Using GPAW with HSE06@PBE, we computed gap between filled and empty levels and maximum atomic spin moment for 10 hydrogen interstitials. The values follow. Relaxation of the structures was done earlier with PBEsol.

\begin{tabular}{lrrrr}
\hline
crystal & crystal structure & defect & gap between filled and empty levels (eV) & max. spin moment of an atom (μB) \\
\hline
SiO2 & Pna2\_1 & H interstitial, cell of 25 atoms & 5.380 & 0.263 \\
MgF2 & P4\_2/mnm & H interstitial, cell of 25 atoms & 4.025 & 0.250 \\
Al2O3 & R-3c & H interstitial, cell of 41 atoms & 3.585 & 0.240 \\
LiAlO2 & R-3m & H interstitial, cell of 29 atoms & 3.357 & 0.220 \\
ZrHfGeSnO8 & I-4 & H interstitial, cell of 25 atoms & 2.471 & 0.208 \\
C & P6\_3/mmc & H interstitial, cell of 49 atoms & 2.128 & 0.203 \\
ZrHfPb2O6 & R3m & H interstitial, cell of 31 atoms & 1.046 & 0.153 \\
BN & Cmc2\_1 & H interstitial, +1.6\% biaxial strain in the (11-20) plane, cell of 33 atoms & 2.425 & 0.153 \\
Al2PbS4 & Cccm & H interstitial, cell of 29 atoms & 0.735 & 0.113 \\
BaHCl & P4/nmm & H interstitial, cell of 25 atoms & 0.923 & 0.058 \\
\hline
\end{tabular}

The H interstitial in SiO2 shows the largest gap between filled and empty levels here (5.380 eV), while the H interstitial in Al2PbS4 shows the smallest (0.735 eV). A larger maximum atomic spin moment mostly goes with a larger gap between filled and empty levels. This does not hold for the H interstitial in C and the H interstitial in BN. Although the H interstitial in C has the larger maximum atomic spin moment (0.203 μB against 0.153 μB), its gap between filled and empty levels of 2.128 eV is smaller than the 2.425 eV of the H interstitial in BN.